**Crystals that contain nickel: maximum zone-centre phonon frequency without LO shift and density**

For 13 crystals that contain nickel the table gives maximum zone-centre phonon frequency without LO shift and density. The numbers were calculated with PET-OMat-S, run in UPET 0.3.1.

<table>
<tr><th>crystal</th><th>structure</th><th>max. phonon at Γ, no LO shift (cm⁻¹)</th><th>density (g/cm³)</th></tr>
<tr><td>Ba3NiP2O</td><td>P4/mmm</td><td>464</td><td>4.327</td></tr>
<tr><td>Ni2SiGe</td><td>P2_1/m</td><td>374</td><td>7.022</td></tr>
<tr><td>Al2Ni3Cu3</td><td>P-4m2</td><td>319</td><td>7.435</td></tr>
<tr><td>Ni3IrSi4</td><td>Cc</td><td>448</td><td>7.790</td></tr>
<tr><td>In3Ni2Cu</td><td>Cmmm</td><td>232</td><td>8.098</td></tr>
<tr><td>FeCoNiPd</td><td>Pmmm</td><td>255</td><td>9.447</td></tr>
<tr><td>CoNi2Pd</td><td>Pmm2</td><td>262</td><td>9.698</td></tr>
<tr><td>In2NiAu</td><td>P3m1</td><td>209</td><td>10.041</td></tr>
<tr><td>NiPd3</td><td>Cu3Au type</td><td>222</td><td>10.990</td></tr>
<tr><td>CoNi9Pt2</td><td>Cmmm</td><td>265</td><td>11.569</td></tr>
<tr><td>NiCuAgPt</td><td>Pmmm</td><td>236</td><td>12.718</td></tr>
<tr><td>ZnNiPt2</td><td>C2/m</td><td>234</td><td>15.168</td></tr>
<tr><td>NiAu3</td><td>Cu3Au type</td><td>160</td><td>16.688</td></tr>
</table>

- On the whole, the crystals with a higher maximum zone-centre phonon frequency without LO shift are the ones with a lower density.
- Compare CoNi9Pt2 and In3Ni2Cu. The maximum zone-centre phonon frequency without LO shift of CoNi9Pt2 is higher (265 cm⁻¹ against 232 cm⁻¹), but its density is higher (11.569 g/cm³ against 8.098 g/cm³).
- With maximum zone-centre phonon frequency without LO shift values of 232 cm⁻¹ and 234 cm⁻¹, In3Ni2Cu and ZnNiPt2 are close. Their densities, 8.098 g/cm³ and 15.168 g/cm³, are far apart.